### Crystals of four elements, transverse speed of sound, mean nearest-neighbour distance and Poisson's ratio

For 12 crystals of four elements I calculated the transverse speed of sound, mean nearest-neighbour distance and Poisson's ratio with MACE-MPA-0, using MACE 0.3.16. The results are in the table below.

| crystal | transverse speed of sound (km/s) | mean nearest-neighbour distance (Å) | Poisson's ratio |
|---|---|---|---|
| Ti2NbVN4 (C2/m) | 4.51 | 2.0798 | 0.2706 |
| Ba2HfPbO6 (P4/mmm) | 2.97 | 2.2860 | 0.2639 |
| Sc2GaInO6 (P-3m1) | 2.93 | 2.0812 | 0.3705 |
| Hf3Rh3SiGe2 (P-6) | 2.61 | 2.5848 | 0.3125 |
| Al3In2As4N (Cm) | 2.52 | 2.3081 | 0.3262 |
| Hf2Co3Si3Ge (Amm2) | 2.48 | 2.4434 | 0.3466 |
| ZnSnAsP (I2_12_12_1) | 2.43 | 2.4686 | 0.3106 |
| SnPbBi2O6 (R-3) | 1.93 | 2.2032 | 0.3072 |
| BaIn2SbP (P6_3mc) | 1.92 | 2.9122 | 0.2809 |
| CsYHgS3 (Cmcm) | 1.84 | 2.7527 | 0.2500 |
| Li2HgSiSe4 (I-42m) | 1.78 | 2.4179 | 0.2932 |
| AuPdSn4Bi4 (C2) | 1.00 | 2.8872 | 0.3341 |

Poisson's ratio ranges from 0.2500 for CsYHgS3 up to 0.3705 for Sc2GaInO6. In this set, mean nearest-neighbour distance and Poisson's ratio do not seem to be related in any clear way. With almost equal mean nearest-neighbour distances, 2.2860 Å for Ba2HfPbO6 and 2.3081 Å for Al3In2As4N, the two still differ clearly in Poisson's ratio: 0.2639 against 0.3262.